Using PET-OMat-S in UPET, we calculated the density and volume per atom of 18 crystals of space group C222, and the results are listed below. Whether every one of these crystals can be synthesised is not something these calculations answer, and a few are purely hypothetical.

| crystal | density (g/cm³) | volume per atom (Å³) |
|---|---|---|
| Ge2SnO6 | 3.552 | 18.70 |
| WGe2O6 | 3.827 | 20.50 |
| Si8Sn3C | 3.839 | 21.37 |
| ZrTiV2O8 | 4.149 | 12.30 |
| In3AsP2 | 4.848 | 27.48 |
| Ge2BiSb3S8 | 4.855 | 23.85 |
| ZrTiSi3Ge | 5.123 | 15.99 |
| ZrGe3O8 | 5.129 | 11.79 |
| HfV3O8 | 5.255 | 12.09 |
| Nb2VSi6 | 5.269 | 14.19 |
| ZrTi2TaSi8 | 5.481 | 14.96 |
| Nb3Si4As2 | 6.451 | 15.47 |
| NiAgSn8 | 7.383 | 25.11 |
| ZrTa2Si6 | 7.492 | 15.31 |
| NiPdSn8 | 7.632 | 24.26 |
| Zr2Ni2PtRuSi4 | 7.927 | 14.84 |
| Zr2WGe6 | 8.552 | 17.30 |
| Co2NiCu2Ru3 | 10.309 | 12.22 |

In this table, density and volume per atom show no clear relation to each other. Density is the mean atomic mass divided by the volume per atom. With mass in u and volume in Å³, multiplying by 1.6605 gives g/cm³. Despite nearly matching density (7.383 g/cm³ for NiAgSn8, 7.492 g/cm³ for ZrTa2Si6), the two differ clearly in volume per atom, with 25.11 Å³ and 15.31 Å³.